## Computed density of states near the Fermi level and Fermi velocity, crystals that contain titanium

We calculate the density of states near the Fermi level and Fermi velocity of 11 crystals that contain titanium with TPSS, using VASP 6.6.1, and collect the results in the table below. All structures come from a prior relaxation with PBEsol.

| crystal | DOS within 0.2 eV of the Fermi level (states/eV per atom) | mean Fermi velocity (×10⁵ m/s) |
|---|---|---|
| HfTi (CsCl type) | 2.1 | 3.045 |
| Ti2W (I4/mmm) | 1.7 | 2.763 |
| HfTi (R-3m) | 1.6 | 3.787 |
| TiMo (R-3m) | 1.2 | 4.179 |
| TiNbMo2 (P2/m) | 1.1 | 3.928 |
| TiPt (Pmma) | 1.0 | 3.421 |
| Ti2SiGe (Pmmm) | 0.6 | 3.877 |
| ZrTiSiGe (Pmmm) | 0.5 | 4.093 |
| HfTiSiC (R3m) | 0.4 | 4.923 |
| HfTiCO (R3m) | 0.3 | 5.483 |
| HfTiCN (R3m) | 0.3 | 6.750 |

Averaging the density of states near the Fermi level gives 0.3 states/eV per atom over the 3 crystals that contain carbon and 1.2 states/eV per atom over the others. As a rule, where the Fermi velocity is higher, the density of states near the Fermi level is lower. Compare TiMo with Ti2SiGe: TiMo has the higher Fermi velocity, 4.179 ×10⁵ m/s against 3.877 ×10⁵ m/s, while its density of states near the Fermi level of 1.2 states/eV per atom is higher than the 0.6 states/eV per atom of Ti2SiGe.